# Calculated mean nearest-neighbour distance and Poisson's ratio of crystals of space group Cmmm

Shown below are 7 crystals of space group Cmmm with their mean nearest-neighbour distance and Poisson's ratio. All values were calculated with HSE06 using the unnamed plane-wave code.

| crystal | mean nearest-neighbour distance (Å) | Poisson's ratio |
|---|---|---|
| Al4Ni3Ag | 2.5249 | 0.3070 |
| Zr3VC4 | 2.2325 | 0.1999 |
| MnCd2Re5Ge4 | 2.6065 | 0.2831 |
| HfTi2N | 2.1015 | 0.2268 |
| ZrTaCo4Si4 | 2.3195 | 0.2463 |
| Zn2CdCo6Si3 | 2.3698 | 0.2731 |
| Ti6Co2NiW3 | 2.6215 | 0.3720 |

There is a tendency for a larger mean nearest-neighbour distance to go with a higher Poisson's ratio. Zr3VC4 and HfTi2N go against this tendency. The mean nearest-neighbour distance of Zr3VC4 is larger (2.2325 Å against 2.1015 Å), while its Poisson's ratio is lower: 0.1999 against 0.2268. Of the crystals in the table, Ti6Co2NiW3 has the largest mean nearest-neighbour distance at 2.6215 Å, and HfTi2N has the smallest, at 2.1015 Å.